## Results for crystals that contain oxygen: band gaps

Calculations with PW91 in GPAW have given us the band gaps of 13 crystals that contain oxygen, which are set out in the table below. The structures used here were relaxed beforehand with PBEsol. The mean atomic mass depends only on the formula, so it is not an outcome of the calculations. Calculations with PW91 typically underestimate band gaps relative to measurement. Whether each of these crystals can be prepared is not something the calculations can answer, and a number of them exist only on paper.

```
crystal     structure  mean atomic mass (u)  band gap (eV)
CaCo4O8          R-3m                    31           0.00
ZrRuPb2O6      P4/mmm                    70           0.00
TiCuO2           R-3m                    36           0.00
MoO2           rutile                    43           0.00
TiV2RuO8         C222                    32           0.00
MnCrO4           Cmmm                    28           0.00
ZnO         rock salt                    41           0.98
MgGeO2           R-3m                    32           1.02
CaTi2PbO6      P4/mmm                    44           1.98
Ga2O3             R-3                    37           2.75
Ba2SrZr3O9       Cmmm                    52           3.25
GeO2           P3_121                    35           3.43
Rb2MgC2O6        R-3m                    29           4.25
```

The mean atomic mass and the band gap do not appear to be connected in any clear way for these crystals.